Notes on mean nearest-neighbour distance, extinction coefficient at 193 nm and density in crystals that contain oxygen

The table lists mean nearest-neighbour distance, extinction coefficient at 193 nm and density for 8 crystals that contain oxygen, all calculated with PBEsol in GPAW.

```
crystal             mean nearest-neighbour distance (Å)  extinction coefficient at 193 nm  density (g/cm³)
Ba3PdO4 (I4/mmm)                                  2.294                              1.24              6.8
SrBi2O6 (P-31m)                                   2.165                              0.74              7.0
Sc2Ge2O7 (C2/m)                                   1.822                              1.04              4.2
SrSnO3 (Imma)                                     2.143                              0.74              6.4
CdO (rock salt)                                   2.343                              1.46              8.3
TiGeO4 (I-4)                                      1.767                              1.24              2.5
BaPdPb2O4 (I4/mmm)                                2.253                              1.78              9.1
PdPb3O4 (I4/mmm)                                  2.236                              2.10             10.5
```

Mean extinction coefficient at 193 nm: 1.71 for the 3 crystals that contain palladium, 1.04 for the rest. In crystals whose extinction coefficient at 193 nm is higher, the density is mostly higher. The trend fails for TiGeO4 and SrBi2O6. Although the extinction coefficient at 193 nm of TiGeO4 is higher (1.24, against 0.74), its density is lower, at 2.5 g/cm³ against 7.0 g/cm³.